### Calculated formation energy and maximum atomic spin moment of crystals that contain nickel

Below are the formation energy and maximum atomic spin moment of 14 crystals that contain nickel. All values come from PBEsol calculations run in VASP 6.6.1.

| crystal | structure | formation energy (eV/atom) | max. spin moment of an atom (μB) |
|---|---|---|---|
| FeCoNi2 | Cmmm | -0.03 | 2.619 |
| LaCo4Ni | Cmmm | -0.05 | 1.446 |
| Ni3Cu4 | I4/mmm | 0.01 | 0.394 |
| V2NiO6 | C2/m | -2.01 | 1.446 |
| Mn3Ni2Pt | Pmma | -0.03 | 3.602 |
| Fe7CoNi5Pd | P4mm | -0.02 | 2.656 |
| MnFe3Ni8 | C2/m | -0.04 | 2.789 |
| Fe3Ni5Pt8 | Amm2 | -0.14 | 2.953 |
| Fe13Ni3 | P4/mmm | 0.04 | 2.514 |
| Co6NiRh | Pmm2 | 0.02 | 1.692 |
| Al5CoNi2Ru | Pmm2 | -0.20 | 0.982 |
| Li4Cr3NiO8 | R-3m | -1.94 | 2.578 |
| Ti2Mn3NiO8 | R-3m | -2.00 | 4.263 |
| FeNi | Pmm2 | -0.01 | 2.603 |

At 4.263 μB, the maximum atomic spin moment of Ti2Mn3NiO8 is the largest in the table. The smallest is that of Ni3Cu4, at 0.394 μB. Here the maximum atomic spin moment shows no consistent relation to the formation energy. Splitting the table gives a mean maximum atomic spin moment of 3.551 μB for the 3 crystals that contain manganese and 1.989 μB for all others. The formation energy hardly differs between V2NiO6 (-2.01 eV/atom) and Ti2Mn3NiO8 (-2.00 eV/atom), while the maximum atomic spin moment does: 1.446 μB against 4.263 μB.